### Calculated ionisation energy, electron affinity and minimum direct gap for a set of films with (110) faces

Tabulated are calculated ionisation energy, electron affinity and minimum direct gap (optB86b-vdW, VASP 6.6.1) for 9 films with (110) faces. The calculations use structures previously relaxed with PBE.

<table>
<tr><th>crystal</th><th>crystal structure</th><th>film</th><th>ionisation energy (eV)</th><th>electron affinity (eV)</th><th>minimum direct gap (eV)</th></tr>
<tr><td>In2Ge2O7(110)</td><td>C2/m</td><td>10.6 Å</td><td>7.569</td><td>6.11</td><td>1.6</td></tr>
<tr><td>ZnGeP2(110)</td><td>I-42d</td><td>9.7 Å</td><td>5.478</td><td>4.73</td><td>1.1</td></tr>
<tr><td>ZnGeAs2(110)</td><td>I-42d</td><td>4.1 Å</td><td>5.481</td><td>4.51</td><td>1.0</td></tr>
<tr><td>GaCuSe2(110)</td><td>I-42d</td><td>10.1 Å</td><td>5.323</td><td>4.46</td><td>0.9</td></tr>
<tr><td>CuCl(110)</td><td>zinc blende</td><td>9.6 Å</td><td>5.408</td><td>4.31</td><td>1.1</td></tr>
<tr><td>SiGeSn2(110)</td><td>Imm2</td><td>12.4 Å, H-capped</td><td>4.774</td><td>4.22</td><td>0.6</td></tr>
<tr><td>InP(110)</td><td>zinc blende</td><td>8.4 Å</td><td>5.357</td><td>4.21</td><td>1.1</td></tr>
<tr><td>SiGe(110)</td><td>zinc blende</td><td>21.8 Å, H-capped</td><td>4.582</td><td>3.76</td><td>0.9</td></tr>
<tr><td>KI(110)</td><td>CsCl type</td><td>15.4 Å</td><td>5.145</td><td>2.21</td><td>2.9</td></tr>
</table>

Where the electron affinity is larger, the ionisation energy is usually higher too. One departure: ZnGeP2(110) exceeds ZnGeAs2(110) in electron affinity (4.73 eV against 4.51 eV), while its ionisation energy of 5.478 eV is lower than the 5.481 eV of ZnGeAs2(110). The 5 crystals that contain germanium have a mean electron affinity of 4.67 eV, against 3.80 eV for the rest.